We calculated the Fermi velocity and density of states near the Fermi level of 10 crystals of space group Cmmm with PW91, using FLEUR, and collected the results in the table below. The structures come from an earlier relaxation with PBEsol. No calculation was needed for the mean atomic mass. It is fixed by each formula.

| crystal | mean Fermi velocity (×10⁵ m/s) | mean atomic mass (u) | DOS within 0.2 eV of the Fermi level (states/eV per atom) |
|---|---|---|---|
| InCo2Ni | 1.9 | 73 | 1.5 |
| NbRu | 4.5 | 97 | 1.2 |
| NbMn | 3.9 | 74 | 1.1 |
| Ag3Ru | 4.7 | 106 | 0.7 |
| TaW | 6.7 | 182 | 0.7 |
| TiVGe2 | 3.2 | 61 | 0.7 |
| MnZn3 | 4.1 | 63 | 0.6 |
| NbW | 7.9 | 138 | 0.6 |
| ZrSi | 4.8 | 60 | 0.5 |
| Ag3Pt | 10.0 | 130 | 0.3 |

The density of states near the Fermi level mostly goes down as the Fermi velocity goes up. NbRu and TiVGe2 are an exception. NbRu has a higher Fermi velocity than TiVGe2 (4.5 ×10⁵ m/s and 3.2 ×10⁵ m/s), but a higher density of states near the Fermi level (1.2 states/eV per atom and 0.7 states/eV per atom).